Table of heat capacity at 300 K, entropy at 298 K, Grüneisen parameter and lattice parameter a for crystals with the Heusler structure

Using Quantum ESPRESSO 7.5 with PBEsol, the heat capacity at 300 K, entropy at 298 K, Grüneisen parameter and lattice parameter a were computed for 8 crystals with the Heusler structure. The table below summarises the results.

| crystal | isobaric heat capacity at 300 K (J/(K·mol of atoms)) | entropy at 298 K (J/(K·mol of atoms)) | Grüneisen parameter at 300 K | a (Å) |
|---|---|---|---|---|
| LiPd2Ge | 23.7 | 33 | 2.3 | 5.9869 |
| Mg2AgRh | 24.0 | 33 | 1.9 | 6.3344 |
| HfInCu2 | 24.8 | 39 | 1.9 | 6.3041 |
| LiAl2Pt | 22.1 | 25 | 1.8 | 6.0334 |
| ZrZnAg2 | 25.0 | 42 | 2.2 | 6.5011 |
| LiGa2Ru | 23.2 | 31 | 1.7 | 5.9807 |
| Li2MgTl | 23.9 | 33 | 1.6 | 6.6604 |
| LiCu2Ge | 23.6 | 32 | 2.1 | 5.7951 |

Of the crystals in the table, Li2MgTl had the largest lattice parameter a, at 6.6604 Å, and LiCu2Ge the smallest, at 5.7951 Å. The table showed a tendency for the heat capacity at 300 K to be higher in crystals where the lattice parameter a was larger. This tendency did not hold for LiAl2Pt and LiCu2Ge. Although LiAl2Pt had the larger lattice parameter a (6.0334 Å against 5.7951 Å), its heat capacity at 300 K of 22.1 J/(K·mol of atoms) was lower than the 23.6 J/(K·mol of atoms) of LiCu2Ge. The tendency was likewise broken by Li2MgTl relative to HfInCu2. With 6.6604 Å, the lattice parameter a of Li2MgTl was larger than the 6.3041 Å of HfInCu2, whereas the heat capacity at 300 K of Li2MgTl was lower, at 23.9 J/(K·mol of atoms) compared with 24.8 J/(K·mol of atoms). For the 5 crystals in the table that contain lithium, the lattice parameter a averaged 6.0913 Å. The remaining crystals averaged 6.3799 Å.